For 9 crystals of space group P2_1 we calculated the minimum direct gap and density with PBEsol, using VASP 6.6.1, and collected the results in the table below. The column with the mean atomic mass was not calculated. It is simply worked out from the chemical formula.

| crystal | minimum direct gap (eV) | density (g/cm³) | mean atomic mass (u) |
|---|---|---|---|
| WTeO6 | 1.609 | 6.43 | 50.9 |
| AlGaIn2N4 | 0.774 | 6.10 | 47.8 |
| Ge4SnC | 0.473 | 5.89 | 70.2 |
| AlGaInN3 | 1.671 | 5.74 | 42.3 |
| NbAlO4 | 2.708 | 5.21 | 30.6 |
| ScNbO4 | 2.718 | 5.18 | 33.6 |
| Cs2HgI4 | 1.946 | 4.86 | 139.1 |
| Cs2HgBr4 | 2.331 | 4.69 | 112.3 |
| Cs2HgCl4 | 2.933 | 4.04 | 86.9 |

Across the table, a higher density tends to go with a smaller minimum direct gap. Compare WTeO6 with Ge4SnC. Although WTeO6 has the higher density (6.43 g/cm³, against 5.89 g/cm³), its minimum direct gap of 1.609 eV is larger than the 0.473 eV of Ge4SnC. Take the series Cs2HgCl4 2.933 eV, Cs2HgBr4 2.331 eV, Cs2HgI4 1.946 eV. One element is replaced by the next one down its group each time, and each step lowers the minimum direct gap.